Calculations with PBE0@PBE in GPAW have given us the maximum atomic spin moment and gap between filled and empty levels of 6 point defects in crystals that contain zinc, which are set out in the table below. All calculations start from structures that had previously been relaxed with r2SCAN.

| crystal | crystal structure | defect | max. spin moment of an atom (μB) | gap between filled and empty levels (eV) |
|---|---|---|---|---|
| MgZnSe2 | P3m1 | In-doped, cell of 36 atoms | 0.09 | 0.43 |
| ZnAl2Se4 | I-4 | Al vacancy (site 1 of 2), cell of 34 atoms | 0.20 | 1.92 |
| ZnH8Br2N4 | C2/m | Si-doped, cell of 30 atoms | 0.21 | 2.22 |
| MgZnO2 | Pm | N-doped, cell of 32 atoms | 0.24 | 2.74 |
| Zn3Al2S6 | R3 | As-doped, cell of 33 atoms | 0.28 | 2.36 |
| Mg7ZnO8 | Cmmm | 7.14% Au | 0.49 | 2.77 |

On the whole, crystals with a larger maximum atomic spin moment also tend to have a larger gap between filled and empty levels, although the trend is not without exceptions. The comparison between As-doped Zn3Al2S6 and N-doped MgZnO2 runs the other way. Although the maximum atomic spin moment of As-doped Zn3Al2S6 is larger, at 0.28 μB against 0.24 μB, its gap between filled and empty levels is smaller, at 2.36 eV against 2.74 eV. The gap between filled and empty levels ranges from 0.43 eV for In-doped MgZnSe2 up to 2.77 eV for Mg7ZnO8 with 7.14% Au.